Crystals that contain calcium: band gap and volume per atom

For 13 crystals that contain calcium, band gap and volume per atom were computed at the r2SCAN+rVV10 level using the unnamed code and are summarized in the table.

```
crystal,band gap (eV),volume per atom (Å³)
CaMgCl4 (P-3m1),5.512,24.74
Ca3PbI8 (P-3m1),3.569,40.84
Ba2CaWO6 (I4/m),3.337,14.66
CaCrO4 (I4_1/amd),2.572,13.43
Ca3CdO4 (P4/mmm),2.382,13.42
Ba2SrCaTi4O12 (I4/mmm),2.239,12.11
Ca4TaNbAl2O12 (I4/mmm),1.727,11.46
Ca2PtO4 (Pbam),1.387,12.40
CaSe2 (I4/mmm),0.529,26.40
SrCaCd4Sb4 (C2/m),0.456,29.35
CaPd5 (P6/mmm),0.000,17.65
Ca3Ag3SbAs2 (P-62m),0.000,22.08
SrCaCu2P2 (P-3m1),0.000,19.24
```

No clear relation between volume per atom and band gap is apparent in this set.